Let us work through a set of 8 crystals that contain silicon. Their shear modulus, density, transverse speed of sound and bulk modulus were calculated with LAMMPS 22 Jul 2025 at the rigid-ion Morse level and are listed below.

```
crystal        structure  shear modulus (GPa)  density (g/cm³)  transverse speed of sound (km/s)  bulk modulus (GPa)
SiGe2SnO8           Imm2                   75            5.965                             3.561                 263
Li4Si3GeO10           P1                   40            2.663                             3.854                  73
Zn2SiSnO6         P2_1/c                   99            6.396                             3.931                 197
Ni4SiGeO8          F-43m                   98            5.600                             4.181                 192
Mg2TiSiO6             Cm                   63            3.331                             4.360                 123
Zr2SiGeO8          I-4m2                   98            5.004                             4.421                 244
SiGe2SnO8            P-1                  144            5.976                             4.907                 270
Ca4Ti2SiGeO12     I4/mmm                  111            4.242                             5.118                 197
```

The highest transverse speed of sound in the table belongs to Ca4Ti2SiGeO12 (5.118 km/s). The lowest belongs to SiGe2SnO8 (Imm2) (3.561 km/s). Now compare shear modulus with transverse speed of sound. On the whole, the crystals with a higher shear modulus are also the ones whose transverse speed of sound is higher. Compare Zn2SiSnO6 and Mg2TiSiO6. Zn2SiSnO6 has the higher shear modulus, 99 GPa against 63 GPa. But its transverse speed of sound, 3.931 km/s, is lower than the 4.360 km/s of Mg2TiSiO6.